## Overview of density and mean nearest-neighbour distance in crystals of space group P3m1 that contain antimony

We ran PET-OMat-S calculations in UPET for 9 crystals of space group P3m1 that contain antimony, and the table shows the resulting density and mean nearest-neighbour distance. Unlike the other columns, the mean atomic mass is worked out from the formula alone.

| crystal | density (g/cm³) | mean nearest-neighbour distance (Å) | mean atomic mass (u) |
|---|---|---|---|
| VAl2SbO8 | 2.143 | 1.7447 | 29.6 |
| AlGaSbP | 4.098 | 2.4868 | 62.4 |
| AlIn2SbP2 | 4.458 | 2.5319 | 73.4 |
| In6Sb2P3N | 5.198 | 2.5439 | 86.6 |
| Ga2In2SbAs3 | 5.232 | 2.6088 | 89.5 |
| AlGa3Sb4 | 4.987 | 2.6911 | 90.4 |
| Ga2In4Sb5P | 5.246 | 2.7085 | 103.2 |
| SrCd2BiSb | 6.548 | 3.0675 | 128.6 |
| InAgAu2Sb | 10.553 | 2.8434 | 147.7 |

At the upper end of the density range is InAgAu2Sb, with 10.553 g/cm³. At the lower end is VAl2SbO8, with 2.143 g/cm³. Looking at density and mean atomic mass side by side, most crystals with a higher density also show a higher mean atomic mass.

The trend does not hold for In6Sb2P3N and AlGa3Sb4. In6Sb2P3N has a higher density than AlGa3Sb4 (5.198 g/cm³ and 4.987 g/cm³). Its mean atomic mass of 86.6 u is still lower than the 90.4 u of AlGa3Sb4. The density of AlGa3Sb4 is lower than that of In6Sb2P3N even though its atoms are heavier. The reason is the volume per atom, which is 30.1 Å³ for AlGa3Sb4 and 27.7 Å³ for In6Sb2P3N. The 4 crystals that contain aluminium have a mean density of 3.921 g/cm³. The others average 6.555 g/cm³.

These calculations cover properties, not whether a crystal can be made, and some of the crystals listed are purely hypothetical.